# Calculated elastic constant C11, elastic constant C44 and Debye temperature of crystals that contain sodium

Listed below are 12 crystals that contain sodium together with their elastic constant C11, elastic constant C44 and Debye temperature, as calculated in UPET at the PET-OMat-S level.

| crystal | C11 (GPa) | C44 (GPa) | elastic Debye temperature (K) |
|---|---|---|---|
| NaPt2 (cubic Laves) | 178 | 65.3 | 265.8 |
| NaCuSe (P4/nmm) | 84 | 20.3 | 253.5 |
| Cs2NaBiF6 (Fm-3m) | 50 | 16.2 | 214.8 |
| Na2NiF6 (Fm-3m) | 43 | 14.6 | 283.5 |
| Na6SeS2 (I4/mmm) | 43 | 14.1 | 298.9 |
| NaGa2CuTe4 (I-42m) | 44 | 10.7 | 163.1 |
| Na2TaNbS6 (R3) | 76 | 10.0 | 227.5 |
| KNaTe (P4/nmm) | 31 | 9.2 | 178.8 |
| Na3Ag3As2 (R-3m) | 51 | 9.2 | 166.3 |
| Na3Bi (P6_3/mmc) | 34 | 6.3 | 170.0 |
| Na3CaYTe4 (P-43m) | 34 | 6.1 | 134.5 |
| Na3I2Br (P-6m2) | 27 | 4.5 | 148.6 |

The Debye temperature ranges from 134.5 K for Na3CaYTe4 up to 298.9 K for Na6SeS2. There is a tendency, rather than a strict rule, for a higher elastic constant C44 to accompany a higher Debye temperature.

Compare NaCuSe with Na6SeS2. The elastic constant C44 is 20.3 GPa for NaCuSe and 14.1 GPa for Na6SeS2, so NaCuSe has the higher elastic constant C44, but its Debye temperature is lower: 253.5 K against 298.9 K. Another counter-example is given by NaGa2CuTe4 and KNaTe. Although NaGa2CuTe4 has a higher elastic constant C44 (10.7 GPa, against 9.2 GPa for KNaTe), its Debye temperature of 163.1 K is lower than the 178.8 K found for KNaTe.